## Surface energy and mean nearest-neighbour distance of films with (11-20) faces that contain molybdenum

The table below lists the surface energy and mean nearest-neighbour distance of 12 films with (11-20) faces that contain molybdenum, calculated with PET-OMAD-S in UPET.

```
crystal,crystal structure,film,surface energy (J/m²),mean nearest-neighbour distance (Å)
MoSiC2(11-20),R3m,7.8 Å,2.1,1.88
TaMoN2(11-20),P3m1,6.1 Å,1.3,1.97
WMoN2(11-20),P3m1,8.7 Å,1.6,1.98
CrMo3C2N2(11-20),P-6m2,4.2 Å,2.9,2.00
LiMoC2(11-20),R-3m,4.6 Å,1.8,2.03
MoN(11-20),WC type,5.7 Å,2.0,2.07
HfMoN2(11-20),P-6m2,8.8 Å,2.3,2.10
MoP(11-20),WC type,8.1 Å,2.6,2.40
OsMo(11-20),WC type,8.3 Å,3.1,2.58
RuMo(11-20),WC type,8.3 Å,2.9,2.58
IrMo(11-20),WC type,8.2 Å,3.1,2.59
WMo2(11-20),P-3m1,9.0 Å,3.2,2.64
```

The surface energy and the mean nearest-neighbour distance tend to rise together: where the surface energy is higher, the mean nearest-neighbour distance is usually larger too. The trend does not hold for every pair. CrMo3C2N2(11-20) has the higher surface energy (2.9 J/m² against 2.3 J/m²), yet its mean nearest-neighbour distance is smaller than that of HfMoN2(11-20) (2.00 Å against 2.10 Å). A further exception is MoSiC2(11-20). Its surface energy is higher than that of WMoN2(11-20) (2.1 J/m² against 1.6 J/m²), yet its mean nearest-neighbour distance is smaller (1.88 Å against 1.98 Å).